# Calculated volumes per atom for crystals of space group P6_3/mmc that contain germanium

For 15 crystals of space group P6_3/mmc that contain germanium, we compute the volumes per atom with PBE, using VASP 6.6.1, and collect the results in the table below. We do not calculate the mean atomic mass. We take it from the formula of each crystal.

```
crystal,mean atomic mass (u),volume per atom (Å³)
Ni2Ge,63.3,11.95
ZnGeN,50.7,13.35
Ge2N,53.1,14.48
Si4Ge,37.0,15.94
Si3Ge,39.2,17.37
SiGe2,57.8,17.99
Ru2SiGe3,74.7,18.51
Ge2P,58.7,18.98
ZrHf2Ge2,118.7,22.71
Ge3Cl,63.3,24.53
Ge3Sn2,91.1,24.89
GaGeSb2,96.5,24.95
RbGe2Sb3,99.3,29.91
KGe3Pb,92.8,30.22
Hf3Ge,152.0,31.17
```

At 31.17 Å³, the volume per atom of Hf3Ge is the largest volume per atom in the table. The smallest volume per atom belongs to Ni2Ge, with 11.95 Å³. As a rule, the table shows a larger volume per atom for crystals whose mean atomic mass is higher.

The trend breaks for Ni2Ge and Si3Ge. Although the mean atomic mass of Ni2Ge is higher (63.3 u, compared with 39.2 u for Si3Ge), the volume per atom of Ni2Ge is smaller (11.95 Å³, compared with 17.37 Å³). ZrHf2Ge2 and KGe3Pb also break the trend. The mean atomic mass of ZrHf2Ge2 is higher (118.7 u versus 92.8 u), yet ZrHf2Ge2 has a smaller volume per atom, 22.71 Å³ against 30.22 Å³.